This table collects mean nearest-neighbour distance and lattice parameter c for 10 crystals of the WC type, each calculated with PBE in ABINIT 10.8.3.

```
crystal  mean nearest-neighbour distance (Å)  c (Å)
SiC                                   2.0953   2.57
AlN                                   2.0865   2.58
GaN                                   2.1843   2.69
MoC                                   2.1984   2.83
InN                                   2.3939   2.95
FeCo                                  2.4197   3.92
MgPt                                  2.7322   4.23
HfCu                                  2.8102   4.37
PtRu                                  2.7338   4.43
RuMo                                  2.7402   4.45
```

As a rule, the entries with a larger mean nearest-neighbour distance are also those with a larger lattice parameter c. The trend does not hold for SiC and AlN. Although the mean nearest-neighbour distance of SiC is larger (2.0953 Å versus 2.0865 Å), its lattice parameter c is smaller (2.57 Å versus 2.58 Å).